Crystals that contain strontium, computed bulk modulus, mean nearest-neighbour distance and transverse speed of sound

This table holds calculated bulk modulus, mean nearest-neighbour distance and transverse speed of sound for 11 crystals that contain strontium. The calculations used MACE-MPA-0 as implemented in MACE.

```
crystal                bulk modulus (GPa)  mean nearest-neighbour distance (Å)  transverse speed of sound (km/s)
BaSr2Ta3O9 (P4/mmm)                 175.2                                 2.20                               3.0
Sr2TiGeO6 (Fm-3m)                   167.7                                 2.09                               4.5
BaSr2Ru3O9 (P4/mmm)                 166.7                                 2.16                               3.0
NaSrTa2O6 (Cmmm)                    160.2                                 2.16                               3.4
SrLiNb2O6 (Cmmm)                    153.8                                 2.14                               4.1
Sr2ZrSnO6 (Fm-3m)                   148.0                                 2.24                               3.9
BaSrZrSnO6 (P4_2/mmc)               141.5                                 2.26                               3.7
Sr2VBiO6 (P4/mmm)                   123.3                                 2.15                               3.2
Sr3Cd2O5 (Immm)                      78.2                                 2.29                               2.6
SrGa2 (P6/mmm)                       41.8                                 2.83                               2.6
SrGa3 (Cu3Au type)                   34.4                                 3.22                               2.1
```

BaSr2Ta3O9 has the highest bulk modulus in the table (175.2 GPa), and SrGa3 has the lowest bulk modulus (34.4 GPa). A larger mean nearest-neighbour distance mostly goes with a lower bulk modulus in this table. One case against the trend: for BaSr2Ta3O9 the mean nearest-neighbour distance is 2.20 Å and the bulk modulus is 175.2 GPa, for SrLiNb2O6 the mean nearest-neighbour distance is 2.14 Å and the bulk modulus is 153.8 GPa. The larger mean nearest-neighbour distance here comes with the higher bulk modulus. The same holds for Sr2ZrSnO6 against Sr2VBiO6: mean nearest-neighbour distance 2.24 Å against 2.15 Å, hence larger for Sr2ZrSnO6, while the bulk modulus of Sr2ZrSnO6 (148.0 GPa) is higher than the 123.3 GPa of Sr2VBiO6.

Caveat: makeability is not tested here, and some of these crystals exist only on paper.